## Calculated volume per atom and density of crystals that contain titanium

The table below lists the volume per atom and density of 8 crystals that contain titanium, as calculated with TM in VASP. It should be kept in mind that the mean atomic mass follows from the composition and was not calculated.

| crystal | structure | volume per atom (Å³) | mean atomic mass (u) | density (g/cm³) |
|---|---|---|---|---|
| Ba2ZrTiSe6 | Fm-3m | 26.9 | 89 | 5.482 |
| TiZn | CsCl type | 15.0 | 57 | 6.253 |
| TiNbSi4 | Amm2 | 14.2 | 42 | 4.926 |
| Ti7NbC4 | R3m | 13.3 | 40 | 4.951 |
| Ti7VC4 | R3m | 12.9 | 36 | 4.652 |
| ZrHfTiN3 | Imm2 | 11.1 | 60 | 8.978 |
| TiO2 | rutile | 10.6 | 27 | 4.189 |
| TiVB2 | Amm2 | 9.7 | 30 | 5.165 |

The density ranges from 4.189 g/cm³ for TiO2 to 8.978 g/cm³ for ZrHfTiN3. As a rule, though not without exceptions, the crystals with the higher mean atomic mass are also those with the higher density. The tendency is not followed by TiNbSi4 and TiVB2. Here TiNbSi4 has the higher mean atomic mass, 42 u compared with 30 u, while its density of 4.926 g/cm³ is lower than the value of 5.165 g/cm³ for TiVB2. The lower density of TiNbSi4 relative to TiVB2, despite its heavier atoms, is explained by volume. Each atom of TiNbSi4 occupies 14.2 Å³, compared with 9.7 Å³ in TiVB2.